We calculated the band gap and effective hole mass of 16 crystals of two elements with PBE as implemented in GPAW, and the table that follows reports the values obtained. As a preliminary step, the crystal structures had been relaxed with r2SCAN, and these structures were then used unchanged.

<table>
<tr><th>crystal</th><th>structure</th><th>band gap (eV)</th><th>hole mass (mₑ)</th></tr>
<tr><td>CdP2</td><td>I4_122</td><td>0.641</td><td>0.54</td></tr>
<tr><td>AlP</td><td>zinc blende</td><td>1.616</td><td>0.35</td></tr>
<tr><td>TlCl</td><td>rock salt</td><td>2.438</td><td>0.45</td></tr>
<tr><td>BiCl3</td><td>P6_3/m</td><td>3.021</td><td>1.88</td></tr>
<tr><td>P2Se5</td><td>Fdd2</td><td>0.605</td><td>0.92</td></tr>
<tr><td>P2O5</td><td>Fdd2</td><td>5.651</td><td>4.38</td></tr>
<tr><td>Be2C</td><td>antifluorite</td><td>1.165</td><td>0.30</td></tr>
<tr><td>Bi2Se3</td><td>Pnma</td><td>0.985</td><td>0.52</td></tr>
<tr><td>Si11C</td><td>C2</td><td>0.354</td><td>0.25</td></tr>
<tr><td>BeSe</td><td>P4_2/mnm</td><td>4.105</td><td>0.51</td></tr>
<tr><td>TlBr</td><td>Cmcm</td><td>2.077</td><td>0.45</td></tr>
<tr><td>Si11Sn</td><td>C2</td><td>0.510</td><td>0.21</td></tr>
<tr><td>Si3Ge</td><td>P3m1</td><td>0.504</td><td>0.21</td></tr>
<tr><td>InCl</td><td>rock salt</td><td>1.482</td><td>0.33</td></tr>
<tr><td>SiGe</td><td>wurtzite</td><td>0.546</td><td>0.17</td></tr>
<tr><td>GeTe</td><td>R3m</td><td>0.507</td><td>0.23</td></tr>
</table>

Of all the crystals listed, P2O5 shows the largest effective hole mass (4.38 mₑ) and SiGe the smallest (0.17 mₑ). As a rule, though not without exceptions, the crystals with a larger effective hole mass are also those with a larger band gap. Not all crystals follow the trend, as P2Se5 and AlP show. The effective hole mass is larger for P2Se5 (0.92 mₑ versus 0.35 mₑ), but the band gap of P2Se5, 0.605 eV, is smaller than that of AlP, 1.616 eV. Averaged over the 4 crystals that contain phosphorus, the effective hole mass comes to 1.55 mₑ, compared with 0.46 mₑ for the others.